Calculated substitution energy, maximum gap near the Fermi level, change in volume per atom and distance to the site's neighbours for carbon-doped crystals

For 14 carbon-doped crystals, the table reports the substitution energy, maximum gap near the Fermi level, change in volume per atom and distance to the site's neighbours, computed at the r2SCAN+D3(BJ) level in the unnamed code.

| crystal | crystal structure | defect | substitution energy (eV) | max. gap near the Fermi level (eV) | change in volume (%) | mean distance to neighbours (Å) |
|---|---|---|---|---|---|---|
| AgNO2 | Imm2 | C-doped, cell of 32 atoms | -1.351 | 0.4 | -0.151 | 1.2351 |
| Si2GeN4 | Imma | C-doped, cell of 28 atoms | 3.963 | 1.1 | 1.178 | 1.9372 |
| Ga3AlN4 | P3m1 | C-doped, cell of 32 atoms | 3.710 | 2.4 | 0.692 | 1.9521 |
| TiPBr | P3m1 | C-doped, cell of 27 atoms | 2.485 | 1.3 | -2.274 | 1.9537 |
| AlGa3P4 | P-4m2 | C-doped, cell of 32 atoms | 3.013 | 1.7 | -2.978 | 2.0210 |
| ScAlGa4N6 | Cm | C-doped, cell of 36 atoms | 4.413 | 1.4 | 0.755 | 2.0331 |
| SrTiO3 | I4/mcm | C-doped, cell of 40 atoms | 8.720 | 1.2 | 1.611 | 2.0666 |
| Sb2AsS2 | C2/m | C-doped, cell of 30 atoms | 3.214 | 0.3 | -1.835 | 2.0720 |
| GaInN2 | Cm | C-doped, cell of 36 atoms | 3.282 | 0.4 | 0.577 | 2.0850 |
| ZnS | wurtzite | C-doped, cell of 48 atoms | 6.729 | 1.4 | -1.432 | 2.0950 |
| Hf3Ge3N8 | Imm2 | C-doped, cell of 28 atoms | 3.495 | 0.6 | 1.356 | 2.1484 |
| ScN | P6_3/mmc | C-doped, cell of 32 atoms | 4.556 | 0.6 | 0.811 | 2.2071 |
| Sc2GaIn2N5 | Cm | C-doped, cell of 30 atoms | 3.432 | 1.6 | 0.861 | 2.2761 |
| YScInN3 | I4mm | C-doped, cell of 30 atoms | 3.436 | 0.4 | 0.906 | 2.3724 |

Values of the maximum gap near the Fermi level lie between 0.3 eV, for C-doped Sb2AsS2, and 2.4 eV, for C-doped Ga3AlN4. The maximum gap near the Fermi level does not follow the substitution energy in any evident way within this set. Defect energies are given for neutral defects, with atoms exchanged with the pure elements.